The maximum zone-centre phonon frequency without LO shift, Young's modulus and minimum optical phonon frequency listed here for 15 crystals that contain nitrogen are calculated values. We obtained them with MACE-MPA-0 in MACE.

| crystal | structure | max. phonon at Γ, no LO shift (cm⁻¹) | Young's modulus (GPa) | min. optical phonon at Γ (cm⁻¹) |
|---|---|---|---|---|
| ZrTiN2O | Cc | 737 | 195.2 | 147.1 |
| Sc5Al3N8 | P2/m | 682 | 325.4 | -114.8 |
| ScAl2CNO | R-3m | 680 | 292.3 | 106.1 |
| HfTiCN | R-3m | 634 | 431.3 | 90.4 |
| Zr2TiVN4 | P4mm | 604 | 279.9 | 104.7 |
| Y2ScGaN4 | R3m | 567 | 210.8 | 69.0 |
| ZrTa2CN2 | Pm | 544 | 249.8 | 88.8 |
| ZrTaN2 | P-6 | 527 | 242.5 | 89.5 |
| V6PN2 | P-31m | 513 | 169.0 | 61.3 |
| YSc2GaN4 | I4/mmm | 505 | 278.1 | -135.0 |
| NbMoN | P3m1 | 495 | 91.7 | 111.0 |
| HfVN2 | P4/mmm | 464 | 277.0 | 85.5 |
| Hf5Si4N | R-3m | 391 | 129.5 | 57.9 |
| GaIn3As3N | Pmm2 | 380 | 60.3 | 39.6 |
| Ga2PN | P-4m2 | 356 | 92.9 | 108.4 |

ZrTiN2O has the highest minimum optical phonon frequency in the table, at 147.1 cm⁻¹. The lowest minimum optical phonon frequency belongs to YSc2GaN4, at -135.0 cm⁻¹. Knowing the maximum zone-centre phonon frequency without LO shift of a crystal in this table tells you little about its minimum optical phonon frequency. V6PN2 and YSc2GaN4 have nearly the same maximum zone-centre phonon frequency without LO shift (513 cm⁻¹ and 505 cm⁻¹) but clearly different minimum optical phonon frequencies: 61.3 cm⁻¹ and -135.0 cm⁻¹.

In the phonon table, a negative frequency stands for an imaginary one. If you see such a value, the structure is not stable in the form given here.